The table lists the mean nearest-neighbour distance and band gap of 12 crystals that contain boron, calculated with PW91 in GPAW. The mean atomic mass requires no calculation of the crystal. It follows from the formula alone.

```json
[
  {"crystal": "BN", "structure": "wurtzite", "mean atomic mass (u)": 12.41, "mean nearest-neighbour distance (Å)": 1.5653, "band gap (eV)": 5.3},
  {"crystal": "LuNi2B2C", "structure": "I4/mmm", "mean atomic mass (u)": 54.33, "mean nearest-neighbour distance (Å)": 1.8472, "band gap (eV)": 0.0},
  {"crystal": "BAs", "structure": "wurtzite", "mean atomic mass (u)": 42.87, "mean nearest-neighbour distance (Å)": 2.0786, "band gap (eV)": 1.2},
  {"crystal": "ReB2", "structure": "P6_3/mmc", "mean atomic mass (u)": 69.28, "mean nearest-neighbour distance (Å)": 1.9607, "band gap (eV)": 0.0},
  {"crystal": "AlBAs2", "structure": "P3m1", "mean atomic mass (u)": 46.91, "mean nearest-neighbour distance (Å)": 2.2210, "band gap (eV)": 0.2},
  {"crystal": "BP", "structure": "wurtzite", "mean atomic mass (u)": 20.89, "mean nearest-neighbour distance (Å)": 1.9646, "band gap (eV)": 1.1},
  {"crystal": "MoB2", "structure": "P6_3/mmc", "mean atomic mass (u)": 39.19, "mean nearest-neighbour distance (Å)": 1.9359, "band gap (eV)": 0.0},
  {"crystal": "AlBAs2", "structure": "R3m", "mean atomic mass (u)": 46.91, "mean nearest-neighbour distance (Å)": 2.1979, "band gap (eV)": 0.5},
  {"crystal": "AlBN2", "structure": "R3m", "mean atomic mass (u)": 16.45, "mean nearest-neighbour distance (Å)": 1.6494, "band gap (eV)": 3.2},
  {"crystal": "BP", "structure": "zinc blende", "mean atomic mass (u)": 20.89, "mean nearest-neighbour distance (Å)": 1.9693, "band gap (eV)": 1.3},
  {"crystal": "InBAs2", "structure": "P3m1", "mean atomic mass (u)": 68.87, "mean nearest-neighbour distance (Å)": 2.2922, "band gap (eV)": 0.0},
  {"crystal": "ZrTaB2", "structure": "P4/mmm", "mean atomic mass (u)": 73.45, "mean nearest-neighbour distance (Å)": 2.3649, "band gap (eV)": 0.0}
]
```

The series BN 5.3 eV, BP (wurtzite) 1.1 eV, BAs 1.2 eV replaces one element by the next one down its group, yet the band gap rises at some steps and falls at others. As a tendency, the mean atomic mass is lower in those crystals whose band gap is larger. AlBAs2 (P3m1) and MoB2 go against this tendency: AlBAs2 (P3m1) has the larger band gap of the two (0.2 eV against 0.0 eV), yet its mean atomic mass, 46.91 u, is higher than that of MoB2, 39.19 u.